**Elastic constant C13, formation energy and elastic constant C33 for crystals that contain niobium**

The table lists 9 crystals that contain niobium with their elastic constant C13, formation energy and elastic constant C33. All values were calculated with MACE-MPA-0 in MACE 0.3.16.

```
crystal	structure	C13 (GPa)	formation energy (eV/atom)	C33 (GPa)
KNaTaNbO6	R3	17.3	-2.68	72
ZrHfNbPb3O9	P3m1	81.1	-2.48	167
Ta5NbV2S12	P321	37.3	-1.14	184
TaNbSi	P3m1	156.2	-0.02	260
BaSrTiNbO6	P4/nmm	97.0	-3.09	290
YNbC2	R-3m	130.8	-0.47	346
NbCrMo	P3m1	205.9	0.08	349
Ta3NbRu4	I4/mmm	142.9	-0.30	371
NbCrCN	P3m1	193.2	-0.36	440
```

The formation energy and the elastic constant C13 tend to rise together. Where the formation energy is higher, the elastic constant C13 is mostly higher too. Ta5NbV2S12 and BaSrTiNbO6 form an exception. The formation energy of Ta5NbV2S12 is -1.14 eV/atom, against -3.09 eV/atom for BaSrTiNbO6. The elastic constant C13 of Ta5NbV2S12 is 37.3 GPa, which is lower than the 97.0 GPa of BaSrTiNbO6.